Crystals of space group P4/mbm and their calculated mean nearest-neighbour distances

In a series of MACE calculations with MACE-MPA-0, the mean nearest-neighbour distances were determined for 9 crystals of space group P4/mbm, and the table summarizes the outcome. The mean atomic mass is included for comparison. It follows from the formula and is not an outcome of the calculations.

```
crystal   mean atomic mass (u)  mean nearest-neighbour distance (Å)
Y3Au2                      132                                3.077
LiRh2Si2                    54                                2.510
Mo3B2                       62                                2.182
Sr2Pb3                     159                                3.273
V2Al5                       34                                2.650
FeGePb                     112                                2.621
Zr2FeB2                     52                                2.219
Zr2InAu2                   138                                2.863
La3Si2                      95                                2.908
```

The mean nearest-neighbour distance and the mean atomic mass broadly rise together: crystals whose mean nearest-neighbour distance is larger usually also have a higher mean atomic mass. One pair that departs from this trend is V2Al5 and Mo3B2. Although the mean nearest-neighbour distance of V2Al5 is larger (2.650 Å compared with 2.182 Å), its mean atomic mass of 34 u is lower than the 62 u found for Mo3B2. The mean nearest-neighbour distance of Sr2Pb3, 3.273 Å, is the largest in the set, whereas that of Mo3B2, 2.182 Å, is the smallest. Although the mean nearest-neighbour distance is almost identical for V2Al5 (2.650 Å) and FeGePb (2.621 Å), their mean atomic mass differs markedly, at 34 u against 112 u.